## Crystals of space group Pm-3m compared by Grüneisen parameter and minimum direct gap

Here we compare 7 crystals of space group Pm-3m by their Grüneisen parameter and minimum direct gap. The values are not measured but calculated, with PBEsol in VASP 6.6.1.

| crystal | Grüneisen parameter at 300 K | minimum direct gap (eV) |
|---|---|---|
| Mg3CdO4 | 1.9 | 3.0 |
| Ca4Te3Se | 1.6 | 1.5 |
| Ba4Te3Se | 1.6 | 1.5 |
| Sr4Te3Se | 1.6 | 1.6 |
| Sr3BiN | 1.4 | 0.2 |
| Sr3SbN | 1.4 | 0.1 |
| Li3AuO | 1.2 | 0.8 |

On the whole, the Grüneisen parameter is larger where the minimum direct gap is larger, though the tendency is not without exceptions. The tendency has exceptions. One is Li3AuO, which has a larger minimum direct gap than Sr3SbN (0.8 eV against 0.1 eV) but a Grüneisen parameter of 1.2, smaller than the 1.4 of Sr3SbN. Of all the crystals listed, Mg3CdO4 has the largest minimum direct gap (3.0 eV) and Sr3SbN the smallest (0.1 eV).